### Point defects in crystals that contain hydrogen: gap between filled and empty levels and maximum atomic spin moment

Calculated gap between filled and empty levels and maximum atomic spin moment are tabulated for 14 point defects in crystals that contain hydrogen. Calculations were done with PBE in GPAW. Prior to these calculations, all structures had been relaxed with PBEsol.

| crystal | crystal structure | defect | gap between filled and empty levels (eV) | max. spin moment of an atom (μB) |
|---|---|---|---|---|
| NaH | rock salt | H vacancy, cell of 31 atoms | 0.35 | 0.02 |
| KMgH3 | cubic perovskite | H vacancy, cell of 39 atoms | 0.40 | 0.03 |
| LiHS | Pmc2_1 | 25% Mn | 0.06 | 3.57 |
| PH4F | P6_3mc | F vacancy, cell of 35 atoms | 1.25 | 0.17 |
| Cs2LiGaH4F2 | C2/m | Ti-doped, cell of 40 atoms | 1.07 | 0.69 |
| Ca2AsH | P4/mmm | H vacancy, cell of 31 atoms | 0.00 | 0.03 |
| NaAl3H6Se2O14 | R-3m | H vacancy, cell of 25 atoms | 0.64 | 0.43 |
| CsHF2 | I4/mcm | Cu interstitial, cell of 33 atoms | 0.98 | 0.52 |
| Mg2OsH6 | Fm-3m | Na-doped, cell of 36 atoms | 0.00 | 0.20 |
| SrLiTiH6 | F-43m | V-doped, cell of 36 atoms | 0.00 | 1.95 |
| NaHO | P2_1/m | H vacancy, cell of 23 atoms | 0.28 | 0.46 |
| LuH3O3 | P6_3 | Zr-doped, cell of 28 atoms | 0.00 | 0.04 |
| MgH4C4O4 | C2 | H interstitial, cell of 27 atoms | 0.96 | 0.23 |
| CaH12I2O6 | P321 | Se-doped, cell of 42 atoms | 0.32 | 0.32 |

The maximum atomic spin moment and the gap between filled and empty levels appear unrelated here. Averaged over the 3 crystals that contain fluorine, the gap between filled and empty levels is 1.10 eV. Over the remaining crystals it is 0.27 eV.